**Summary of calculated work function and net spin moment per atom in films with (111) faces**

For 10 films with (111) faces, the table gives the work function and net spin moment per atom. These are calculated values, obtained with r2SCAN in VASP 6.6.1. Before these calculations, all structures had been relaxed with PBEsol.

```
crystal       crystal structure                     film  work function (eV)  net moment per atom (μB)
CrAu3(111)           Cu3Au type                    9.3 Å                 4.9                       1.2
Fe3Ni(111)           Cu3Au type                    6.0 Å                 5.1                       2.4
FePt3(111)           Cu3Au type                    4.5 Å                 5.4                       1.1
Ni2Au3(111)                   –  12 Å, Ni at the surface                 4.9                       0.3
TaMnPt6(111)                  –   9 Å, Ta at the surface                 5.5                       0.6
FeNi3(111)           Cu3Au type                    8.1 Å                 5.1                       1.3
FePd3(111)           Cu3Au type                    8.8 Å                 4.9                       1.1
Ni(111)                     fcc                    8.0 Å                 4.9                       0.8
Co3Pt(111)           Cu3Au type                    8.3 Å                 5.0                       1.5
Fe3Pt(111)           Cu3Au type                    4.2 Å                 4.9                       2.4
```

Averaged over the 5 crystals that contain iron, the net spin moment per atom is 1.7 μB. For the rest of the table it is 0.9 μB. In this table there is no clear relation between the work function and the net spin moment per atom.